### The band gap, surface energy, mean nearest-neighbour distance and ionisation energy of films that contain selenium from calculation

For 11 films that contain selenium, the band gap, surface energy, mean nearest-neighbour distance and ionisation energy given below were calculated with r2SCAN in VASP.

| crystal | crystal structure | film | band gap (eV) | surface energy (J/m²) | mean nearest-neighbour distance (Å) | ionisation energy (eV) |
|---|---|---|---|---|---|---|
| GeSn2Te2Se(11-20) | P3m1 | 6.4 Å | 0.699 | 0.33 | 2.712 | 4.87 |
| CdHgSeS(11-20) | R3m | 6.4 Å | 1.422 | 0.32 | 2.533 | 5.81 |
| ZnSe(110) | zinc blende | 8.0 Å | 2.427 | 0.42 | 2.400 | 5.99 |
| LaSeF(11-20) | P6_3/mmc | 6.3 Å | 2.272 | 0.91 | 2.509 | 4.82 |
| BaSe(001) | rock salt | 13.3 Å | 2.359 | 0.34 | 3.266 | 4.43 |
| MgZn3CdSe5(100) | Imm2 | 8.2 Å | 2.248 | 0.42 | 2.446 | 5.99 |
| PdTeSe(11-20) | P3m1 | 3.9 Å | 0.684 | 0.39 | 2.511 | 4.79 |
| Zn2CdSeS2(11-20) | P3m1 | 7.9 Å | 2.359 | 0.34 | 2.348 | 6.13 |
| MgZnSeS(11-20) | R3m | 8.0 Å | 3.109 | 0.55 | 2.345 | 6.31 |
| CdPbSeS(11-20) | R3m | 6.1 Å | 1.888 | 0.37 | 2.579 | 5.19 |
| Pb2SeS(100) | P4/nmm | 8.6 Å | 1.425 | 0.27 | 2.796 | 4.69 |

At the top of the ionisation energy scale stands MgZnSeS(11-20) with 6.31 eV, at the bottom BaSe(001) with 4.43 eV. Ordered by ionisation energy, the crystals fall roughly into the reverse order of mean nearest-neighbour distance.

Compared with PdTeSe(11-20), GeSn2Te2Se(11-20) has a higher ionisation energy (4.87 eV against 4.79 eV) but a larger mean nearest-neighbour distance (2.712 Å against 2.511 Å), contrary to the trend. The same irregularity appears for CdHgSeS(11-20) relative to LaSeF(11-20): a higher ionisation energy of 5.81 eV, compared with 4.82 eV, goes with a larger mean nearest-neighbour distance of 2.533 Å, compared with 2.509 Å.